The table below lists the minimum direct gap, ionisation energy and electron affinity of 8 films that contain tellurium. All values were calculated with WC in PySCF. The crystal structures were relaxed beforehand with PBE, a different method from the one used for the values here.

| crystal | crystal structure | film | minimum direct gap (eV) | ionisation energy (eV) | electron affinity (eV) |
|---|---|---|---|---|---|
| GeSnTeS(010) | Cm | 4.2 Å | 1.34 | 4.8 | 3.789 |
| Zn3TeSe2(110) | – | 12 Å, Te at the surface | 1.29 | 5.1 | 3.770 |
| PbTe(110) | rock salt | 4.6 Å | 1.22 | 4.8 | 3.720 |
| Cd2TeSe(11-20) | P3m1 | 11.3 Å | 1.17 | 5.2 | 4.072 |
| Ge2TeS(010) | Cm | 8.1 Å | 1.08 | 4.9 | 3.949 |
| Hg2TeSe(11-20) | P3m1 | 9.1 Å | 0.85 | 5.2 | 4.404 |
| Ge4SnTe4S(010) | Cm | 6.3 Å | 0.65 | 4.9 | 4.269 |
| Pb3TeSe2(010) | C2/m | 20.2 Å | 0.39 | 4.7 | 4.327 |

- Broadly, the minimum direct gap moves against the electron affinity: a larger electron affinity mostly goes with a smaller minimum direct gap.
- One exception is GeSnTeS(010). Its electron affinity is larger than that of PbTe(110) (3.789 eV against 3.720 eV), yet its minimum direct gap is larger (1.34 eV against 1.22 eV).
- The minimum direct gap ranges from 0.39 eV for Pb3TeSe2(010) to 1.34 eV for GeSnTeS(010).